We calculated the volume per atom, minimum optical phonon frequency and maximum zone-centre phonon frequency without LO shift of 8 crystals of space group P6/mmm with PET-MAD-S 1.6 as implemented in UPET, and the values are collected in the table.

```
crystal,volume per atom (Å³),min. optical phonon at Γ (cm⁻¹),"max. phonon at Γ, no LO shift (cm⁻¹)"
LaTiAl4,20.4,103.46,366.36
LaRh3Si2,16.7,63.26,377.02
NaAlAg3,19.3,55.97,302.15
TaB2,9.1,419.13,831.31
Zr,23.2,110.60,154.62
Ta4Cu3,15.2,110.33,304.36
Ta4Al3,16.5,90.79,536.61
KIn9Co2,23.4,17.38,263.42
```

When the crystals were compared pairwise, the one with the larger volume per atom usually had the lower maximum zone-centre phonon frequency without LO shift. An exception was LaRh3Si2, whose volume per atom of 16.7 Å³ exceeded the 15.2 Å³ of Ta4Cu3, while its maximum zone-centre phonon frequency without LO shift of 377.02 cm⁻¹ was higher than the 304.36 cm⁻¹ of Ta4Cu3. Of the crystals in the table, KIn9Co2 had the largest volume per atom (23.4 Å³) and TaB2 the smallest volume per atom (9.1 Å³). For the 3 crystals that contain tantalum, the volume per atom averaged 13.6 Å³. The other crystals averaged 20.6 Å³.